**The volume per atom and shear modulus of crystals that contain lead**

Calculations with r2SCAN in VASP 6.6.1 gave the volume per atom and shear modulus of 20 crystals that contain lead. These values are collected in the table.

| crystal | volume per atom (Å³) | shear modulus (GPa) |
|---|---|---|
| Hg3PbTe4 (P-43m) | 38.713 | 3.23 |
| BaPb2 (CdI2 type) | 37.991 | 16.98 |
| BaSrPb4 (P2_1/m) | 36.530 | 16.71 |
| Pb4Te3Se (Pm-3m) | 33.646 | 27.07 |
| Pb4Te3S (Pm-3m) | 32.881 | 27.22 |
| HgPbTe2 (P4/mmm) | 31.778 | 15.75 |
| MgHgPb2As4 (I-4) | 29.661 | 20.32 |
| Pb2SeS (P4/mmm) | 28.131 | 31.08 |
| Pb4SeS3 (Pmmm) | 27.363 | 31.27 |
| Mg2Pb (antifluorite) | 26.476 | 29.82 |
| SiGe2Pb (P-4m2) | 26.011 | 35.50 |
| RhPb (P6/mmm) | 21.038 | 55.64 |
| Nb6SiPb (Pm-3) | 18.146 | 62.74 |
| PbF2 (fluorite) | 17.285 | 24.79 |
| TiPbBi2O6 (R3) | 14.940 | 12.02 |
| SrPbO3 (Imma) | 14.925 | 47.99 |
| PbO2 (Pbcn) | 13.774 | 45.54 |
| BaNb2PbO6 (Fm-3m) | 13.574 | 67.73 |
| TaPbNO2 (P4/mmm) | 13.368 | 118.88 |
| Si2PbC3 (P6_3mc) | 12.755 | 123.73 |

Si2PbC3 has the highest shear modulus in the table, at 123.73 GPa. Hg3PbTe4 has the lowest, at 3.23 GPa. Where the shear modulus is higher, the volume per atom is mostly smaller. Pb4Te3S and TiPbBi2O6 break the tendency. With 27.22 GPa, the shear modulus of Pb4Te3S is higher than the 12.02 GPa of TiPbBi2O6. Its volume per atom, 32.881 Å³, is larger than the 14.940 Å³ of TiPbBi2O6. Pb4SeS3 and PbF2 form another exception. Pb4SeS3 has the higher shear modulus, 31.27 GPa against 24.79 GPa. Its volume per atom is nonetheless larger, 27.363 Å³ against 17.285 Å³.